17 films with (11-20) faces, minimum direct gap, ionisation energy and electron affinity. All values calculated with HSE06@PBE in GPAW. All crystal structures come from a prior relaxation with PBE.

| crystal | crystal structure | film | minimum direct gap (eV) | ionisation energy (eV) | electron affinity (eV) |
|---|---|---|---|---|---|
| LiNbS3(11-20) | R3c | 12.6 Å | 1.9 | 6.63 | 4.7 |
| AlGaO3(11-20) | R-3 | 7.4 Å | 3.9 | 8.39 | 4.5 |
| Al2InSb3(11-20) | P3m1 | 6.7 Å | 0.9 | 5.12 | 4.5 |
| InBSbP(11-20) | P3m1 | 5.9 Å | 1.2 | 5.17 | 4.4 |
| Ga2CS(11-20) | R3m | 5.3 Å | 1.3 | 5.44 | 4.2 |
| MgCd2SeS2(11-20) | P3m1 | 8.4 Å | 2.8 | 6.78 | 3.9 |
| NaBiTe2(11-20) | R-3m | 6.8 Å | 0.9 | 4.87 | 3.9 |
| InAlSb2(11-20) | R3m | 11.4 Å | 1.2 | 4.96 | 3.9 |
| InP(11-20) | wurtzite | 8.4 Å | 2.0 | 5.77 | 3.7 |
| GaAlAs2(11-20) | P3m1 | 10.1 Å | 2.1 | 5.63 | 3.7 |
| Ga3InP4(11-20) | P3m1 | 9.9 Å | 2.3 | 5.77 | 3.6 |
| CaGaGeH(11-20) | P3m1 | 8.3 Å | 1.2 | 4.30 | 3.2 |
| Y2Te2O(11-20) | P-6m2 | 8.0 Å | 1.9 | 4.69 | 2.9 |
| SrCaBr4(11-20) | R-3m | 7.8 Å | 4.6 | 6.46 | 1.9 |
| K3BrCl2(11-20) | P-6m2 | 6.7 Å | 5.1 | 6.52 | 1.5 |
| CsNaCl2(11-20) | R-3m | 4.4 Å | 5.7 | 6.93 | 1.2 |
| BaSrF4(11-20) | R-3m | 4.3 Å | 7.7 | 8.69 | 1.0 |

For LiNbS3(11-20) and K3BrCl2(11-20), ionisation energy is almost the same (6.63 eV, 6.52 eV), while minimum direct gap is clearly not (1.9 eV, 5.1 eV). Ionisation energy and minimum direct gap tend to rise together: where ionisation energy is higher, minimum direct gap is mostly larger. Against the tendency: ionisation energy 6.63 eV for LiNbS3(11-20) and 5.77 eV for Ga3InP4(11-20), minimum direct gap 1.9 eV and 2.3 eV. The minimum direct gap of LiNbS3(11-20) is thus smaller despite its higher ionisation energy. The same departure occurs for InBSbP(11-20) relative to Y2Te2O(11-20): with ionisation energy at 5.17 eV against 4.69 eV, the minimum direct gap of InBSbP(11-20) is smaller, at 1.2 eV against 1.9 eV.